### Crystals of three elements and their density, shear modulus, elastic constant C12 and elastic constant C13

For 8 crystals of three elements we calculated the density, shear modulus, elastic constant C12 and elastic constant C13 with r2SCAN in the unnamed code, and the table collects those values.

| crystal | density (g/cm³) | shear modulus (GPa) | C12 (GPa) | C13 (GPa) |
|---|---|---|---|---|
| TiRuO4 (P-42_1m) | 5.65 | 100.9 | 243 | 211 |
| Cd3SeS2 (P-3m1) | 6.28 | 36.8 | 54 | 54 |
| Cd4TeSe3 (P3m1) | 5.56 | 14.5 | 40 | 34 |
| InAlSb2 (P3m1) | 4.96 | 26.6 | 34 | 24 |
| ThOs2Ge2 (I4/mmm) | 13.68 | 83.5 | 138 | 123 |
| TiTaGe2 (R-3m) | 8.85 | 60.1 | 80 | 116 |
| La4Y2O9 (R3) | 6.27 | 37.4 | 136 | 86 |
| BeSeO4 (I-4) | 3.27 | 29.1 | -12 | 29 |

If you sort by density, you'll see that the elastic constant C13 mostly goes up along with it, so a higher density tends to come with a higher elastic constant C13. If you compare Cd3SeS2 with TiRuO4, it goes against the trend. Cd3SeS2 has the higher density (6.28 g/cm³ against 5.65 g/cm³), and still its elastic constant C13 (54 GPa) is lower than that of TiRuO4 (211 GPa). The 3 crystals that contain selenium have a mean density of 5.04 g/cm³, and the rest have one of 7.88 g/cm³.